The table lists the formation energy and density of states near the Fermi level of 16 crystals of space group Pmmn, calculated with PBEsol in GPAW 26.7.0. The column of mean atomic mass is determined by the formula, not by the calculations.

```
crystal,mean atomic mass (u),formation energy (eV/atom),DOS within 0.2 eV of the Fermi level (states/eV per atom)
TiAl2,33.94,-0.20,0.716
NiSi,43.39,-0.54,0.274
LiCuAsCl,45.21,-0.71,0.221
V2SeS,53.23,-0.85,0.863
AlCu3,54.41,-0.20,0.315
ZrTi,69.55,0.07,1.143
ZrHfC2,73.43,-0.97,0.145
ZrHfN2,74.43,-1.89,0.264
HfMoN2,75.61,-1.21,0.160
NiCu2Sn,76.12,-0.10,0.405
HfNbSi2,81.89,-0.49,0.420
TaNi3,89.26,-0.38,0.614
Hf2CN,95.75,-1.51,0.189
Cu2SnBi,113.70,0.16,0.388
PtIr3,192.94,0.05,1.050
PtIr,193.65,0.05,1.104
```

The density of states near the Fermi level spans from 0.145 states/eV per atom for ZrHfC2 to 1.143 states/eV per atom for ZrTi. The formation energy mostly increases together with the density of states near the Fermi level. The trend does not hold for V2SeS and AlCu3. Although the density of states near the Fermi level of V2SeS is higher (0.863 states/eV per atom compared with 0.315 states/eV per atom), its formation energy is lower, at −0.85 eV/atom against −0.20 eV/atom. Crystals that contain hafnium, 5 in number, have a mean density of states near the Fermi level of 0.236 states/eV per atom, whereas the others have one of 0.645 states/eV per atom.